**Calculated density of states near the Fermi level and degree of spin polarisation near the Fermi level of crystals of space group Cm that contain cobalt**

For this numerical experiment the density of states near the Fermi level and degree of spin polarisation near the Fermi level of 8 crystals of space group Cm that contain cobalt were calculated with PBEsol, using GPAW, and the results are collected in the following table. Unlike the other columns, the mean atomic mass was not calculated but derived from the formula of each crystal.

| crystal | DOS within 0.2 eV of the Fermi level (states/eV per atom) | degree of spin polarisation (%) | mean atomic mass (u) |
|---|---|---|---|
| Fe2CoNiB2 | 0.9 | 42 | 41.82 |
| Fe2CoPdB2 | 0.8 | 43 | 49.78 |
| Fe3CoNi3 | 1.0 | 55 | 57.51 |
| FeCo5 | 0.9 | 47 | 58.42 |
| Co4Cu | 1.0 | 65 | 59.86 |
| Fe2CoPtB2 | 0.9 | 45 | 64.55 |
| Fe3CoPd3 | 0.9 | 69 | 77.96 |
| CoNi3Pt2 | 1.3 | 67 | 104.20 |

The degree of spin polarisation near the Fermi level of Fe3CoPd3, 69 %, is the highest in the set, whereas that of Fe2CoNiB2, 42 %, is the lowest. The mean atomic mass and the degree of spin polarisation near the Fermi level broadly rise together: crystals whose mean atomic mass is higher usually also have a higher degree of spin polarisation near the Fermi level. One pair that departs from this trend is Fe2CoPtB2 and Fe3CoNi3. Although the mean atomic mass of Fe2CoPtB2 is higher (64.55 u compared with 57.51 u), its degree of spin polarisation near the Fermi level of 45 % is lower than the 55 % found for Fe3CoNi3. When one element is exchanged for the next one down its group, as in Fe2CoNiB2 42 %, Fe2CoPdB2 43 %, Fe2CoPtB2 45 %, the degree of spin polarisation near the Fermi level increases at each step. The mean degree of spin polarisation near the Fermi level amounts to 43 % among the 3 crystals that contain boron and to 61 % among the remaining ones.